Using UPET 0.3.1 with PET-OMat-S, the mean nearest-neighbour distance and surface energy were calculated for 6 films that contain platinum. The table below shows what came out.

| crystal | crystal structure | film | mean nearest-neighbour distance (Å) | surface energy (J/m²) |
|---|---|---|---|---|
| AlNiPtAs(100) | Pmn2_1 | 3.7 Å | 2.41 | 0.948 |
| NiPt(110) | P4/mmm | 9.6 Å | 2.61 | 2.130 |
| PdPtGe2(010) | Pmc2_1 | 18.4 Å | 2.50 | 1.341 |
| VNiPt(100) | Imm2 | 6.6 Å | 2.48 | 2.399 |
| PtSi4(101) | P4/nbm | 3.6 Å | 2.41 | 0.801 |
| CsRbPtCl6(110) | F-43m | 11.0 Å | 2.61 | 0.078 |

Sorting the crystals by mean nearest-neighbour distance does not bring any order into the surface energy. In this table, the two properties are not clearly related.